## Computed change in volume per atom and distance to the site's neighbours of nitrogen-doped crystals

This entry collects the change in volume per atom and distance to the site's neighbours of 14 nitrogen-doped crystals. All values come from r2SCAN calculations run in the unnamed code.

```
crystal    crystal structure                                                            defect  change in volume (%)  mean distance to neighbours (Å)
ZrSe2                 P2_1/c                                         N-doped, cell of 24 atoms                  −1.8                           2.2910
HfNbAlC                P-3m1                                         N-doped, cell of 32 atoms                  −0.8                           2.2299
Cd5SeS4                  R3m                                         N-doped, cell of 30 atoms                  −3.1                           2.1828
Mg2ZnCdO4             P4/mmm                                         N-doped, cell of 32 atoms                  −0.2                           2.1743
HfTiO4                P2_1/m                                         N-doped, cell of 24 atoms                   0.1                           2.1383
ZnSnP2                 I-42d                                         N-doped, cell of 32 atoms                  −3.1                           2.1376
Ge                  P6_3/mmc                                         N-doped, cell of 48 atoms                  −2.0                           2.1225
Ga3InP4                 Amm2                                         N-doped, cell of 32 atoms                  −3.1                           2.0976
Ti3WC2                  Ima2                                         N-doped, cell of 24 atoms                  −0.8                           2.0948
Mg2VO3                  Immm                                         N-doped, cell of 36 atoms                   0.0                           2.0843
SrCu2O3                 Cmmm                                         N-doped, cell of 36 atoms                   0.2                           1.8871
BaRuO3              P6_3/mmc                                         N-doped, cell of 30 atoms                   0.5                           1.8864
RbCOF3                P2_1/c                                         N-doped, cell of 24 atoms                   1.5                           1.3036
CsO2                  I4/mmm  N-doped, −2% biaxial strain in the (001) plane, cell of 24 atoms                   1.2                           1.1744
```

The largest distance to the site's neighbours in the set belongs to N-doped ZrSe2 (2.2910 Å), and the smallest belongs to N-doped CsO2 (1.1744 Å). The distance to the site's neighbours and the change in volume per atom largely move against each other, and a smaller change in volume per atom is found mostly among the crystals whose distance to the site's neighbours is larger.

Among the crystals that break the pattern are N-doped HfNbAlC and N-doped Ga3InP4, where a larger distance to the site's neighbours for N-doped HfNbAlC (2.2299 Å against 2.0976 Å) goes with a larger change in volume per atom (−0.8 % against −3.1 %). The same pattern is broken again by N-doped HfTiO4 and N-doped Ti3WC2. Here N-doped HfTiO4 shows the larger distance to the site's neighbours (2.1383 Å, while N-doped Ti3WC2 has 2.0948 Å), and still the change in volume per atom of N-doped HfTiO4, 0.1 %, is larger than the −0.8 % of N-doped Ti3WC2. Separating out the 7 crystals that contain oxygen gives a mean distance to the site's neighbours of 1.8069 Å for that group and 2.1652 Å for the remainder. The crystals N-doped HfTiO4 and N-doped Ge have nearly the same distance to the site's neighbours, 2.1383 Å and 2.1225 Å, but their change in volume per atom differs clearly, at 0.1 % and −2.0 %.